Computed volume per atom, maximum atomic spin moment and formation energy of crystals of three elements

For 10 crystals of three elements I ran PBE+U calculations in VASP 6.6.1. The table gives the resulting volume per atom, maximum atomic spin moment and formation energy.

<table>
<tr><th>crystal</th><th>structure</th><th>volume per atom (Å³)</th><th>max. spin moment of an atom (μB)</th><th>formation energy (eV/atom)</th></tr>
<tr><td>V3PbO7</td><td>P2_1/m</td><td>12.4</td><td>1.1</td><td>-2.313</td></tr>
<tr><td>CoHg2F6</td><td>Pnnm</td><td>15.6</td><td>2.8</td><td>-1.899</td></tr>
<tr><td>TlCo2F6</td><td>P1</td><td>14.5</td><td>2.8</td><td>-2.201</td></tr>
<tr><td>Ti9MnO20</td><td>C2/m</td><td>10.6</td><td>3.1</td><td>-3.299</td></tr>
<tr><td>FeAuF3</td><td>C2/c</td><td>14.8</td><td>3.8</td><td>-1.708</td></tr>
<tr><td>Mn2FeF9</td><td>C2/c</td><td>15.8</td><td>4.5</td><td>-2.736</td></tr>
<tr><td>MnCu6O4</td><td>P4_2/nmc</td><td>12.6</td><td>4.6</td><td>-0.737</td></tr>
<tr><td>MnTl3F6</td><td>R-3</td><td>20.5</td><td>4.7</td><td>-2.336</td></tr>
<tr><td>GdCrBi3</td><td>Pbcm</td><td>27.3</td><td>6.9</td><td>-0.186</td></tr>
<tr><td>GdNiP</td><td>P6_3/mmc</td><td>17.4</td><td>7.0</td><td>-1.188</td></tr>
</table>

The maximum atomic spin moment is largest for GdNiP, with 7.0 μB, and smallest for V3PbO7, with 1.1 μB. Where the volume per atom is larger, the maximum atomic spin moment is mostly larger as well. One exception: CoHg2F6 has a larger volume per atom than MnCu6O4, 15.6 Å³ against 12.6 Å³, but its maximum atomic spin moment is smaller, 2.8 μB against 4.6 μB. Crystals that contain oxygen (3 of them) show a mean maximum atomic spin moment of 2.9 μB. The others show 4.6 μB. The volume per atom hardly differs between V3PbO7 (12.4 Å³) and MnCu6O4 (12.6 Å³). The maximum atomic spin moment does: 1.1 μB against 4.6 μB.